## Survey of crystals that contain silicon: bulk modulus, c-axis lattice thermal conductivity at 300 K and Debye temperature

This table gives calculated bulk modulus, c-axis lattice thermal conductivity at 300 K and Debye temperature for 14 crystals that contain silicon. The method is PET-OMat-S, and the program is UPET.

\begin{tabular}{lrrr}
\hline
crystal & bulk modulus (GPa) & c-axis lattice thermal conductivity at 300 K (W/(m K)) & elastic Debye temperature (K) \\
\hline
SiO2 (P3\_121) & 39 & 7.9 & 568.1 \\
SiO2 (P3\_221) & 39 & 8.0 & 574.0 \\
SiGe2Pb3 (P3m1) & 40 & 7.5 & 194.8 \\
SiGe3 (P-4m2) & 64 & 43.2 & 380.4 \\
SiGe (P-6m2) & 73 & 20.0 & 433.0 \\
Si7Sn (P-4m2) & 77 & 20.2 & 480.1 \\
Si7Ge (P-4m2) & 84 & 42.0 & 559.9 \\
TiSiC2 (R3m) & 172 & 54.4 & 647.8 \\
TiSiO4 (I-4m2) & 203 & 18.8 & 743.4 \\
SiC (wurtzite) & 209 & 351.5 & 1145.7 \\
MgSiO3 (R3c) & 214 & 15.4 & 953.1 \\
Si3N4 (P6\_3/m) & 231 & 245.4 & 925.4 \\
SiC3 (P-4m2) & 263 & 161.7 & 1398.7 \\
SiO2 (rutile) & 266 & 93.9 & 1129.8 \\
\hline
\end{tabular}

In general, the c-axis lattice thermal conductivity at 300 K is higher where the bulk modulus is higher, though not in every case. Compare MgSiO3 with SiGe3: a higher bulk modulus for MgSiO3 (214 GPa against 64 GPa) comes with a lower c-axis lattice thermal conductivity at 300 K (15.4 W/(m K) against 43.2 W/(m K)). The highest c-axis lattice thermal conductivity at 300 K belongs to SiC (351.5 W/(m K)), the lowest c-axis lattice thermal conductivity at 300 K to SiGe2Pb3 (7.5 W/(m K)).